Calculated density, effective hole mass and volume per atom of crystals that contain chromium

For 8 crystals that contain chromium, the table gives the density, effective hole mass and volume per atom as calculated with r2SCAN+rVV10 in the unnamed plane-wave code.

| crystal | structure | density (g/cm³) | hole mass (mₑ) | volume per atom (Å³) |
|---|---|---|---|---|
| Rb3Cr2Cl9 | P6_3/mmc | 3.1 | 4.6 | 25.801 |
| Cr2CdS4 | spinel | 4.3 | 4.3 | 19.204 |
| Cr2SiGeS6 | R3 | 3.4 | 2.5 | 19.192 |
| MnCr2S4 | spinel | 3.7 | 1.0 | 18.355 |
| ZnCr2S4 | spinel | 4.0 | 1.8 | 17.680 |
| CrClO | Pmmn | 3.6 | 1.1 | 15.727 |
| CrWO6 | Pm | 4.8 | 3.1 | 14.309 |
| Cr3WO12 | Pm | 4.7 | 2.4 | 11.660 |

The highest density in the table belongs to CrWO6, the lowest density to Rb3Cr2Cl9. Crystals with a higher density tend to have a smaller volume per atom, though not without exception.

Cr2CdS4 and CrClO go against this tendency: Cr2CdS4 has the higher density of the two (4.3 g/cm³ against 3.6 g/cm³), yet its volume per atom, 19.204 Å³, is larger than that of CrClO, 15.727 Å³. That Cr2CdS4 is denser than CrClO although its atoms take up more room is explained by mass alone. Its atoms weigh 49.23 u on average, those of CrClO only 34.48 u. Averaged over the 3 crystals that contain oxygen, the density is 4.4 g/cm³. Over the remaining crystals it is 3.7 g/cm³.